### Formation energy, bulk modulus and shear modulus for a set of crystals of three elements

Listed here are the formation energy, bulk modulus and shear modulus of 12 crystals of three elements, as obtained from MACE-MPA-0 calculations run in MACE 0.3.16.

```
crystal            formation energy (eV/atom)  bulk modulus (GPa)  shear modulus (GPa)
NiAsP (Pca2_1)                        -0.2912                 133                55.03
CdSiO3 (R-3c)                         -1.9833                 220               107.02
LiAgO (R3m)                           -0.8987                  63                18.62
MgBeO2 (Cm)                           -2.6761                 145                61.95
Ta2WN3 (P3)                           -0.7845                 290                74.00
Co4Ni3Cu (P-4m2)                       0.0382                 203               104.28
MoSiGe (I4mm)                         -0.3022                 189               143.74
AlIn2Bi3 (P3m1)                        0.0491                  34                11.17
NbVN2 (Pmma)                          -0.9713                 290               138.76
La3Au3As4 (I-43d)                     -0.9322                  72                24.42
Co2Ni3Pt3 (Pmmm)                      -0.0614                 222                97.00
SrPd4Pt (Cmmm)                        -0.4242                 104                46.03
```

For this set of crystals, the formation energy and the bulk modulus appear to vary independently of each other.